Below are defect formation energy and maximum shift of a host atom for 11 point defects in crystals that contain zirconium. These are calculated values, obtained with PET-MAD-S 1.6 in UPET.

```
crystal,crystal structure,defect,defect formation energy (eV),max. shift of a host atom (Å)
ZrTi3N4,Pm-3m,"Ti-on-Zr antisite, cell of 32 atoms",-0.501,0.050
ZrTa4C5,R-3m,"Zr-on-Ta antisite (site 2 of 2), cell of 40 atoms",-0.599,0.074
ZrHf4C5,R-3m,"C vacancy (site 2 of 3), cell of 29 atoms",1.158,0.134
Zr3CN2,P-3m1,"N interstitial, cell of 37 atoms",1.883,0.193
ZrNbCN,P3m1,"N interstitial, cell of 37 atoms",2.897,0.219
ZrNbF6,Fm-3m,"Zr vacancy, cell of 31 atoms",0.879,0.247
ScZr2C3,I4/mmm,"B interstitial, cell of 31 atoms",-0.435,0.278
Zr2TiN3,P-3m1,"B interstitial, cell of 25 atoms",4.422,0.498
ZrPt4MoSi6,Pm,"Pt interstitial, cell of 25 atoms",1.717,0.502
ZrN,I4/mmm,"B interstitial, +1.6% biaxial strain in the (001) plane, cell of 33 atoms",3.326,1.450
Zr3Hf2Pb,P-6m2,"Zr interstitial, cell of 25 atoms",4.108,1.880
```

The highest defect formation energy is found for the B interstitial in Zr2TiN3, with 4.422 eV. The lowest is found for the Zr-on-Ta antisite in ZrTa4C5, with -0.599 eV. In most cases, the crystal with the higher defect formation energy also has the larger maximum shift of a host atom. Compare the N interstitial in Zr3CN2 with the B interstitial in ScZr2C3. The defect formation energy is 1.883 eV for the N interstitial in Zr3CN2 and -0.435 eV for the B interstitial in ScZr2C3. The maximum shift of a host atom is 0.193 Å for the N interstitial in Zr3CN2 and 0.278 Å for the B interstitial in ScZr2C3, so the N interstitial in Zr3CN2 has the smaller maximum shift of a host atom despite its higher defect formation energy. The N interstitial in ZrNbCN and the Pt interstitial in ZrPt4MoSi6 also break the trend. The defect formation energy is higher for the N interstitial in ZrNbCN: 2.897 eV against 1.717 eV. The maximum shift of a host atom of the N interstitial in ZrNbCN is nevertheless smaller than that of the Pt interstitial in ZrPt4MoSi6, at 0.219 Å against 0.502 Å.

Only neutral defects are considered. The reference for exchanged atoms is the pure elements.